The table below lists the Debye temperature, density and heat capacity at 300 K of 10 crystals with the cubic Laves structure, all calculated with PET-OMAD-S in UPET.

\begin{tabular}{lrrr}
\hline
crystal & elastic Debye temperature (K) & density (g/cm³) & isobaric heat capacity at 300 K (J/(K·mol of atoms)) \\
\hline
ScNi2 & 450.6 & 6.82 & 23.6 \\
HfNi2 & 358.8 & 12.28 & 23.9 \\
LaAl2 & 301.1 & 4.95 & 24.0 \\
NaPt2 & 304.1 & 13.13 & 24.2 \\
YNi2 & 353.5 & 7.76 & 24.3 \\
SrAl2 & 374.6 & 3.42 & 24.3 \\
CaPd2 & 289.9 & 7.64 & 24.4 \\
LaIr2 & 238.3 & 15.47 & 24.9 \\
Cu2Au & 251.6 & 13.68 & 24.9 \\
LaPt2 & 239.8 & 14.94 & 25.0 \\
\hline
\end{tabular}

Looking at the density, the two ends are LaIr2 (15.47 g/cm³) and SrAl2 (3.42 g/cm³). Most of the time, the crystals whose Debye temperature is higher are the ones whose density is lower. HfNi2 and LaAl2 depart from this pattern. The Debye temperature is higher for HfNi2 (358.8 K) than for LaAl2 (301.1 K), yet the density of HfNi2, at 12.28 g/cm³, is higher than the 4.95 g/cm³ found for LaAl2. LaAl2 and NaPt2 have nearly the same Debye temperature (301.1 K and 304.1 K), but their densities are clearly different (4.95 g/cm³ and 13.13 g/cm³).